Band gaps of crystals of two elements

For 10 crystals of two elements, we calculated the band gaps using HSE06@PBE as implemented in GPAW, and the results are collected here. The geometries used here come from earlier relaxations with PBEsol. Unlike the other columns, the mean atomic mass follows from the composition.

\begin{tabular}{lrr}
\hline
crystal & band gap (eV) & mean atomic mass (u) \\
\hline
Li3N (P6/mmm) & 2.1 & 8.7 \\
SiC3 (R3m) & 2.4 & 16.0 \\
NaO (P-62m) & 4.0 & 19.5 \\
KO (P-62m) & 4.2 & 27.5 \\
LiBr (rock salt) & 6.3 & 43.4 \\
SbF3 (Pnma) & 6.2 & 44.7 \\
YCl3 (P6\_3/m) & 5.5 & 48.8 \\
GaP (Pa-3) & 0.9 & 50.3 \\
NaBr (zinc blende) & 5.4 & 51.4 \\
Cs2Te (P6\_3/mmc) & 2.6 & 131.1 \\
\hline
\end{tabular}

LiBr shows the largest band gap in the table, at 6.3 eV, while GaP shows the smallest, at 0.9 eV. Across these crystals, the band gap gives little guide to the mean atomic mass.